# Crystals that contain carbon compared by elastic constant C11, elastic constant C12 and elastic constant C33

The table lists elastic constant C11, elastic constant C12 and elastic constant C33 for 13 crystals that contain carbon, calculated with PBEsol in the unnamed code.

```
crystal	structure	C11 (GPa)	C12 (GPa)	C33 (GPa)
InCuC2O6	R-3	175.0	98	104.90
MgSn3C4N8	R-3m	88.6	41	192.92
Si4GeC	P3m1	142.9	58	248.22
TiMoSiC	P6_3mc	324.6	133	334.21
ZrC	NiAs type	411.6	128	347.80
TaNbSi2C4	P3m1	365.4	112	397.88
SiSnC2	P3m1	339.1	93	421.01
Zr2MoC2N	P3m1	480.0	150	468.23
Si8GeSnC10	R3m	444.8	108	506.22
HfTiC2	I4_1/amd	531.6	109	536.11
TiNb2C3	P-3m1	582.1	148	539.99
TaNb2VC4	I-4m2	710.8	132	704.46
TaNbMoC3	I4mm	623.1	270	738.11
```

- Crystals with a higher elastic constant C33 mostly have a higher elastic constant C11 as well.
- SiSnC2 and ZrC go against this. The elastic constant C33 is 421.01 GPa for SiSnC2 and 347.80 GPa for ZrC, while the elastic constant C11 is 339.1 GPa for SiSnC2 and 411.6 GPa for ZrC, so SiSnC2 has the lower elastic constant C11 despite its higher elastic constant C33.
- Of all entries, TaNb2VC4 has the highest elastic constant C11 (710.8 GPa) and MgSn3C4N8 the lowest elastic constant C11 (88.6 GPa).